# Computed effective hole mass and minimum direct gap across crystals of space group P3m1 that contain sulfur

For 8 crystals of space group P3m1 that contain sulfur, we calculated the effective hole mass and minimum direct gap with LDA (VWN) as implemented in FLEUR. The calculations used structures that had previously been relaxed with PBEsol. The mean atomic mass follows from the formula alone and does not come from the calculations.

```
crystal  hole mass (mₑ)  mean atomic mass (u)  minimum direct gap (eV)
Mg3Se2S           0.560                  43.8                    2.448
Al2CS             0.539                  24.5                    2.239
ZnBeS2            0.538                  34.6                    3.052
Zn5PbS6           0.525                  60.5                    1.086
Zn5HgS6           0.464                  60.0                    0.827
BeCd2S3           0.381                  55.0                    1.383
MgCd2S3           0.374                  57.6                    1.367
ZnCd2S3           0.291                  64.4                    1.012
```

The largest effective hole mass in the table belongs to Mg3Se2S, at 0.560 mₑ, and the smallest effective hole mass to ZnCd2S3, at 0.291 mₑ. On the whole, the effective hole mass and the mean atomic mass move in opposite directions, with a larger effective hole mass mostly matching a lower mean atomic mass. Zn5PbS6 and BeCd2S3 run against this tendency. Zn5PbS6 has the larger effective hole mass of the two (0.525 mₑ against 0.381 mₑ), yet its mean atomic mass is higher (60.5 u against 55.0 u). A mean effective hole mass of 0.349 mₑ is found for the 3 crystals that contain cadmium, while the other crystals average 0.525 mₑ.